### Results for crystals of space group I-42m: minimum optical phonon frequency, birefringence, refractive index and minimum direct gap

The table gives minimum optical phonon frequency, birefringence, refractive index and minimum direct gap of 10 crystals of space group I-42m. These are calculated values, obtained with PBEsol in VASP.

```
crystal     min. optical phonon at Γ (cm⁻¹)  birefringence, extraordinary less ordinary index  long-wavelength refractive index  minimum direct gap (eV)
LiLaTi2O6                           -165.82                                             0.028                               2.6                     2.11
TiSn3O8                             -104.90                                            -0.101                               2.4                     2.01
Mg2AlAgTe4                            36.60                                            -0.052                               2.6                     1.66
Na2CdSiS4                             59.38                                            -0.249                               2.1                     2.41
ZrHf2GeO8                             90.52                                            -0.075                               2.2                     4.35
Be2InCuS4                            106.44                                             0.052                               2.6                     1.65
Be2GaCuS4                            124.80                                             0.023                               2.6                     2.38
Be2AlCuS4                            124.99                                             0.020                               2.5                     2.33
Na3VO4                               131.92                                            -0.003                               1.6                     4.06
KLi2AsO4                             155.52                                             0.021                               1.7                     4.30
```

Crystals with a larger minimum direct gap mostly have a lower refractive index. Compare Be2GaCuS4 and TiSn3O8. Minimum direct gap: 2.38 eV and 2.01 eV. Refractive index: 2.6 and 2.4. So Be2GaCuS4 has the larger minimum direct gap but the higher refractive index.

The minimum direct gap of ZrHf2GeO8 is 4.35 eV, close to the 4.30 eV of KLi2AsO4. The refractive index is not close: 2.2 for ZrHf2GeO8, 1.7 for KLi2AsO4. For crystals that contain beryllium (3 of them), the average refractive index is 2.6. For the others it is 2.2. The table lists imaginary frequencies as negative numbers. If one appears, the structure is not stable in this form.